## Crystals that contain nitrogen compared by volume per atom and density

Below you'll find volume per atom and density for 11 crystals that contain nitrogen. These are calculated values (PBE, run in VASP). Mean atomic mass is just worked out from the formula, so it isn't a computed result like the other columns.

\begin{tabular}{lrrrr}
\hline
crystal & structure & volume per atom (Å³) & mean atomic mass (u) & density (g/cm³) \\
\hline
B2N & P-6m2 & 10.4 & 11.88 & 1.9 \\
B3N2 & P-6m2 & 8.1 & 12.09 & 2.5 \\
AlN & Cmcm & 8.4 & 20.49 & 4.0 \\
Li3ZrN2 & I4/mmm & 12.7 & 23.34 & 3.1 \\
Si4N & I4/mmm & 16.7 & 25.27 & 2.5 \\
Ti4N3O & Pm-3m & 9.6 & 31.19 & 5.4 \\
ZrNb2N4 & C2/m & 12.4 & 47.58 & 6.4 \\
Ge4N & Pm-3m & 17.4 & 60.91 & 5.8 \\
TiWN2 & P-6m2 & 10.1 & 64.93 & 10.7 \\
Ca2Sn2N & I4/mmm & 22.3 & 66.32 & 4.9 \\
Gd6N & P-31m & 29.3 & 136.79 & 7.8 \\
\hline
\end{tabular}

As a rule, a higher mean atomic mass goes along with a larger volume per atom in this table, though it doesn't hold for every pair. One exception is TiWN2 compared with Si4N: the mean atomic mass of TiWN2 is higher (64.93 u against 25.27 u), but its volume per atom is smaller, at 10.1 Å³ against 16.7 Å³. The volume per atom ranges from 8.1 Å³ for B3N2 up to 29.3 Å³ for Gd6N.